Crystals of two elements: densities of states near the Fermi level

This page collects calculated densities of states near the Fermi level for 11 crystals of two elements. The calculations used PBEsol as implemented in PySCF. All calculations start from structures relaxed with LDA. Only the mean atomic mass is not a calculated value. It is derived from the formula.

| crystal | structure | DOS within 0.2 eV of the Fermi level (states/eV per atom) | mean atomic mass (u) |
|---|---|---|---|
| NbSi2 | I4/mmm | 0.319 | 50 |
| NbN | wurtzite | 0.297 | 53 |
| NbN | zinc blende | 0.638 | 53 |
| NbN | WC type | 0.127 | 53 |
| LaGe2 | P6/mmm | 0.632 | 95 |
| GeSn | I-4m2 | 0.413 | 96 |
| GeSn | NiAs type | 0.524 | 96 |
| WC | P6_3mc | 0.454 | 98 |
| TmZn | CsCl type | 5.516 | 117 |
| PtSn4 | Ccce | 0.290 | 134 |
| W2Mo | Cmme | 0.511 | 155 |

In this set, the density of states near the Fermi level does not follow the mean atomic mass in any clear way. Of all entries, TmZn reaches the highest density of states near the Fermi level with 5.516 states/eV per atom, while NbN (WC type) stays at 0.127 states/eV per atom, the lowest value listed.